The table below lists the volume per atom and band gap of 13 crystals of space group C2, all calculated with LAK in VASP.

```
crystal      volume per atom (Å³)  band gap (eV)
Hf3WSi2                    17.688           0.00
Nb3WSi2                    16.372           0.00
Mg10GaTl                   22.014           0.00
In5As3N2                   23.470           0.00
Ta3WSi2                    15.997           0.00
V4WMoO16                   13.213           1.30
YAl2Ga2InN6                12.976           2.09
K2GeSnO4                   17.365           2.97
K2GePbO4                   17.909           3.30
B3BiO6                     11.422           4.29
B3SbO6                     11.123           4.50
TiSi2O6                    14.203           4.80
B3AsO6                     10.750           5.15
```

If we compare two crystals, the one with the larger volume per atom will in most cases have the smaller band gap. K2GePbO4 and Ta3WSi2 go against this. Although K2GePbO4 has the larger volume per atom of the two (17.909 Å³ and 15.997 Å³), its band gap of 3.30 eV is larger than the 0.00 eV of Ta3WSi2. Averaged over the 7 crystals that contain oxygen, the band gap is 3.76 eV, compared with 0.35 eV for the remaining crystals. Whether all of these crystals can be made is not something these calculations reveal. Some exist only on paper.